### Volume per atom, formation energy and density calculated for crystals that contain cadmium

We calculated the volume per atom, formation energy and density of 16 crystals that contain cadmium with MACE-MPA-0 in MACE. The table gives the values. The mean atomic mass was taken from the chemical formula and was not calculated.

| crystal | mean atomic mass (u) | volume per atom (Å³) | formation energy (eV/atom) | density (g/cm³) |
|---|---|---|---|---|
| Sc2CdO4 (R3m) | 38 | 13.9 | -2.89 | 4.556 |
| Mg2ZnCdO4 (P3m1) | 36 | 13.3 | -2.04 | 4.524 |
| Ca2Zn2CdO5 (R3m) | 40 | 15.6 | -1.97 | 4.296 |
| YCd4SbSO3 (P4mm) | 74 | 20.0 | -1.10 | 6.133 |
| CdBi2O6 (Pmn2_1) | 70 | 14.9 | -0.96 | 7.733 |
| Mg3Zn4CdSe8 (Pm) | 67 | 25.8 | -0.90 | 4.337 |
| ZnCdCu2O4 (Pm) | 46 | 13.1 | -0.89 | 5.866 |
| Zn3CdS4 (P-43m) | 55 | 21.6 | -0.76 | 4.197 |
| Zn2CdHgS4 (P3m1) | 72 | 23.3 | -0.57 | 5.088 |
| CdSe (rock salt) | 96 | 23.7 | -0.49 | 6.714 |
| HgCdTe2 (P3m1) | 142 | 36.9 | -0.34 | 6.395 |
| TbGaCd2 (Heusler) | 113 | 22.8 | -0.20 | 8.266 |
| CdPb3 (Cu3Au type) | 184 | 29.7 | 0.03 | 10.266 |
| Al5Cd (P2/m) | 41 | 17.6 | 0.08 | 3.884 |
| Cd3AsP (Cmme) | 89 | 25.8 | 0.09 | 5.701 |
| CdPbH4 (P4/mmm) | 54 | 12.8 | 0.42 | 6.997 |

Across the table, the mean atomic mass was generally higher for crystals whose volume per atom was larger. Comparing Mg3Zn4CdSe8 with TbGaCd2 went against the tendency: the volume per atom of Mg3Zn4CdSe8 was larger (25.8 Å³ against 22.8 Å³), yet its mean atomic mass was lower (67 u against 113 u). A further deviation appeared when Sc2CdO4 was compared with CdPbH4. The mean atomic mass of Sc2CdO4 came out lower (38 u against 54 u), although Sc2CdO4 had the larger volume per atom (13.9 Å³ against 12.8 Å³).